We report here the maximum zone-centre phonon frequency without LO shift, density and minimum optical phonon frequency of 6 crystals of space group P-6m2, as calculated at the optB88-vdW level in VASP.

| crystal | max. phonon at Γ, no LO shift (cm⁻¹) | density (g/cm³) | min. optical phonon at Γ (cm⁻¹) |
|---|---|---|---|
| GaN | 706.9 | 5.033 | -82.1 |
| V2CN | 684.5 | 5.127 | 290.6 |
| Zn3Pt | 207.7 | 10.705 | 64.0 |
| AlN | 849.8 | 2.784 | -209.6 |
| Si3Ge | 480.6 | 3.062 | 67.2 |
| BN | 1339.0 | 2.317 | 51.1 |

A higher density is, on the whole, accompanied by a lower maximum zone-centre phonon frequency without LO shift. This tendency is not without exceptions. GaN has a higher density than Si3Ge (5.033 g/cm³ against 3.062 g/cm³), yet its maximum zone-centre phonon frequency without LO shift is higher (706.9 cm⁻¹ against 480.6 cm⁻¹). By convention, imaginary phonon frequencies are reported here as negative numbers, and their appearance signals that the structure is not stable in this form.